**Change in volume per atom, distance to the site's neighbours and density of states near the Fermi level of point defects in crystals that contain arsenic**

Calculated with PBEsol in the unnamed code: change in volume per atom, distance to the site's neighbours and density of states near the Fermi level for 12 point defects in crystals that contain arsenic.

```json
[
  {"crystal": "NiPtAs4", "crystal structure": "P2_1/c", "defect": "Ge-doped, cell of 24 atoms", "change in volume (%)": 0.048, "mean distance to neighbours (Å)": 2.456, "DOS within 0.4 eV of the Fermi level (states/eV per atom)": 0.2},
  {"crystal": "TiAs", "crystal structure": "NiAs type", "defect": "Cr-doped, −0.8% biaxial strain in the (0001) plane, cell of 36 atoms", "change in volume (%)": -0.390, "mean distance to neighbours (Å)": 2.523, "DOS within 0.4 eV of the Fermi level (states/eV per atom)": 0.8},
  {"crystal": "In4BSb3As2", "crystal structure": "R3m", "defect": "Pb-doped, cell of 30 atoms", "change in volume (%)": 1.172, "mean distance to neighbours (Å)": 2.870, "DOS within 0.4 eV of the Fermi level (states/eV per atom)": 0.2},
  {"crystal": "GaAl3As4", "crystal structure": "C2/m", "defect": "25% Se, −1.2% biaxial strain in the (11-20) plane", "change in volume (%)": 0.441, "mean distance to neighbours (Å)": 2.736, "DOS within 0.4 eV of the Fermi level (states/eV per atom)": 0.2},
  {"crystal": "AlGaAsN", "crystal structure": "P3m1", "defect": "Be-doped, −1% biaxial strain in the (0001) plane, cell of 36 atoms", "change in volume (%)": -0.627, "mean distance to neighbours (Å)": 1.683, "DOS within 0.4 eV of the Fermi level (states/eV per atom)": 0.1},
  {"crystal": "Ba3LaAs2", "crystal structure": "Immm", "defect": "Pb-doped, cell of 30 atoms", "change in volume (%)": 2.409, "mean distance to neighbours (Å)": 3.504, "DOS within 0.4 eV of the Fermi level (states/eV per atom)": 0.8},
  {"crystal": "Cu3AsSe4", "crystal structure": "I-42m", "defect": "Te-doped, cell of 32 atoms", "change in volume (%)": 1.382, "mean distance to neighbours (Å)": 2.541, "DOS within 0.4 eV of the Fermi level (states/eV per atom)": 0.4},
  {"crystal": "InAs", "crystal structure": "rock salt", "defect": "Sn-doped, cell of 32 atoms", "change in volume (%)": 0.067, "mean distance to neighbours (Å)": 2.834, "DOS within 0.4 eV of the Fermi level (states/eV per atom)": 0.5},
  {"crystal": "Cu3AsS4", "crystal structure": "Pmn2_1", "defect": "Pb-doped, cell of 32 atoms", "change in volume (%)": 4.799, "mean distance to neighbours (Å)": 2.793, "DOS within 0.4 eV of the Fermi level (states/eV per atom)": 0.2},
  {"crystal": "Ga2AsN", "crystal structure": "R3m", "defect": "C-doped, cell of 28 atoms", "change in volume (%)": -0.579, "mean distance to neighbours (Å)": 2.045, "DOS within 0.4 eV of the Fermi level (states/eV per atom)": 0.1},
  {"crystal": "BaRu2As2", "crystal structure": "I4/mmm", "defect": "3.85% Si", "change in volume (%)": -0.281, "mean distance to neighbours (Å)": 2.334, "DOS within 0.4 eV of the Fermi level (states/eV per atom)": 0.4},
  {"crystal": "GaIn3Sb2As2", "crystal structure": "Pm", "defect": "Te-doped, cell of 32 atoms", "change in volume (%)": 1.608, "mean distance to neighbours (Å)": 3.000, "DOS within 0.4 eV of the Fermi level (states/eV per atom)": 0.4}
]
```

On the whole, distance to the site's neighbours follows change in volume per atom: the larger the change in volume per atom, the larger the distance to the site's neighbours, with exceptions. Compare Te-doped Cu3AsSe4 and Sn-doped InAs. Te-doped Cu3AsSe4 has a larger change in volume per atom (1.382 % vs 0.067 %), but its distance to the site's neighbours is smaller: 2.541 Å vs 2.834 Å. Change in volume per atom is largest for Pb-doped Cu3AsS4 (4.799 %) and smallest for Be-doped AlGaAsN (−0.627 %).